## Electron affinity, minimum direct gap and ionisation energy for a set of films that contain arsenic

We report the electron affinity, minimum direct gap and ionisation energy of 10 films that contain arsenic. The values were obtained from r2SCAN+D3(BJ) calculations in VASP. All structures were first relaxed with r2SCAN, a method other than the one used here.

```json
[
  {"crystal": "Ga2InSbAs2(11-20)", "crystal structure": "P3m1", "film": "6.4 Å", "electron affinity (eV)": 4.571, "minimum direct gap (eV)": 0.677, "ionisation energy (eV)": 5.125},
  {"crystal": "In2SbAs(11-20)", "crystal structure": "R3m", "film": "6.7 Å", "electron affinity (eV)": 4.406, "minimum direct gap (eV)": 0.794, "ionisation energy (eV)": 4.959},
  {"crystal": "InAs(110)", "crystal structure": "zinc blende", "film": "4.3 Å", "electron affinity (eV)": 3.465, "minimum direct gap (eV)": 1.892, "ionisation energy (eV)": 5.327},
  {"crystal": "AlGaSbAs(11-20)", "crystal structure": "R3m", "film": "6.3 Å", "electron affinity (eV)": 4.816, "minimum direct gap (eV)": 0.496, "ionisation energy (eV)": 5.174},
  {"crystal": "Al5SbAs3P(010)", "crystal structure": "Cm", "film": "8.1 Å", "electron affinity (eV)": 4.105, "minimum direct gap (eV)": 1.507, "ionisation energy (eV)": 5.593},
  {"crystal": "GaIn2SbAs2(010)", "crystal structure": "Imm2", "film": "12.9 Å", "electron affinity (eV)": 3.920, "minimum direct gap (eV)": 0.827, "ionisation energy (eV)": 4.747},
  {"crystal": "Al2GaSb2As(100)", "crystal structure": "Imm2", "film": "10.7 Å", "electron affinity (eV)": 4.200, "minimum direct gap (eV)": 1.308, "ionisation energy (eV)": 5.150},
  {"crystal": "Ga3In2As4P(11-20)", "crystal structure": "R3m", "film": "8.2 Å", "electron affinity (eV)": 3.849, "minimum direct gap (eV)": 1.513, "ionisation energy (eV)": 5.260},
  {"crystal": "AlAs(110)", "crystal structure": "zinc blende", "film": "10.0 Å", "electron affinity (eV)": 4.445, "minimum direct gap (eV)": 1.606, "ionisation energy (eV)": 5.617},
  {"crystal": "Al3GaIn2As3P3(010)", "crystal structure": "Cm", "film": "18.2 Å", "electron affinity (eV)": 4.035, "minimum direct gap (eV)": 1.716, "ionisation energy (eV)": 5.487}
]
```

The largest minimum direct gap in the table belongs to InAs(110), at 1.892 eV, and the smallest minimum direct gap to AlGaSbAs(11-20), at 0.496 eV. In most cases, the crystals with the larger electron affinity have the smaller minimum direct gap.

A departure from this pattern appears for AlAs(110) and GaIn2SbAs2(010). The electron affinity is larger for AlAs(110) (4.445 eV) than for GaIn2SbAs2(010) (3.920 eV), yet the minimum direct gap is larger for AlAs(110) (1.606 eV) than for GaIn2SbAs2(010) (0.827 eV). The electron affinity is almost equal for In2SbAs(11-20) (4.406 eV) and AlAs(110) (4.445 eV), whereas the minimum direct gap is 0.794 eV and 1.606 eV, respectively.